We calculated the maximum shift of a host atom and outward shift of the neighbours of 8 point defects in crystals that contain sulfur with PET-OMat-S, using UPET 0.3.1. The results are summarized in the table.

| crystal | crystal structure | defect | max. shift of a host atom (Å) | mean outward shift of neighbours (Å) |
|---|---|---|---|---|
| Cs2Na2TeS | P4mm | Te-on-S antisite, cell of 24 atoms | 0.2 | 0.160 |
| NaS | P6_3/mmc | S-on-Na antisite (site 2 of 2), cell of 32 atoms | 0.4 | 0.115 |
| Cr4AlCuS8 | F-43m | Cu-on-S antisite (next to 1 Al and 3 Cr), cell of 28 atoms | 0.1 | 0.087 |
| CaS | rock salt | S vacancy, cell of 31 atoms | 0.0 | 0.005 |
| Zn4Te2SeS | P3m1 | Te vacancy (site 2 of 2), cell of 31 atoms | 1.1 | −0.097 |
| Cd3SeS2 | P31m | Se vacancy, cell of 35 atoms | 0.6 | −0.265 |
| Ga2S3 | Cc | Ga vacancy (site 1 of 2), cell of 29 atoms | 1.3 | −0.298 |
| AlInHgSe2S2 | C2 | In vacancy, cell of 34 atoms | 1.0 | −0.394 |

Crystals with a larger outward shift of the neighbours tend to have a smaller maximum shift of a host atom. Compare the Te-on-S antisite in Cs2Na2TeS with the S vacancy in CaS: the outward shift of the neighbours is 0.160 Å for the Te-on-S antisite in Cs2Na2TeS and 0.005 Å for the S vacancy in CaS, so the Te-on-S antisite in Cs2Na2TeS has the larger outward shift of the neighbours. Its maximum shift of a host atom, however, is larger, 0.2 Å against 0.0 Å.